The following table contains calculated values: the band gap and ionisation energy of 9 films that contain chlorine, obtained with LDA in Quantum ESPRESSO 7.5. The geometries entering these calculations come from an earlier relaxation with PBEsol.

| crystal | crystal structure | film | band gap (eV) | ionisation energy (eV) |
|---|---|---|---|---|
| CsCl(110) | rock salt | 4.9 Å | 4.4 | 5.9 |
| Cd2PCl(11-20) | R3m | 8.6 Å | 0.9 | 5.6 |
| Ba2Cl3F(001) | – | 9 Å, F at the surface | 4.8 | 6.4 |
| AgCl(001) | – | 11 Å, Ag at the surface | 0.8 | 5.7 |
| Ba2BrCl3(001) | – | 9 Å, Br at the surface | 4.9 | 7.0 |
| BaCl2(001) | – | 9 Å, Cl at the surface | 5.1 | 7.1 |
| Li5BrCl4(010) | Immm | 7.7 Å | 4.7 | 6.3 |
| Ba2ICl3(001) | – | 9 Å, I at the surface | 4.1 | 6.6 |
| CuCl(110) | zinc blende | 9.4 Å | 1.1 | 5.6 |

Of the crystals listed, BaCl2(001) has the largest band gap, 5.1 eV, and AgCl(001) the smallest, 0.8 eV. In general, a larger band gap goes together with a higher ionisation energy.

Not every pair follows this pattern. For Li5BrCl4(010) the band gap is 4.7 eV and for Ba2ICl3(001) it is 4.1 eV, so Li5BrCl4(010) has the larger band gap, yet the ionisation energy of Li5BrCl4(010), 6.3 eV, is lower than the 6.6 eV of Ba2ICl3(001). Averaged over the 4 crystals that contain barium, the band gap is 4.7 eV. For the remaining crystals the mean is 2.4 eV.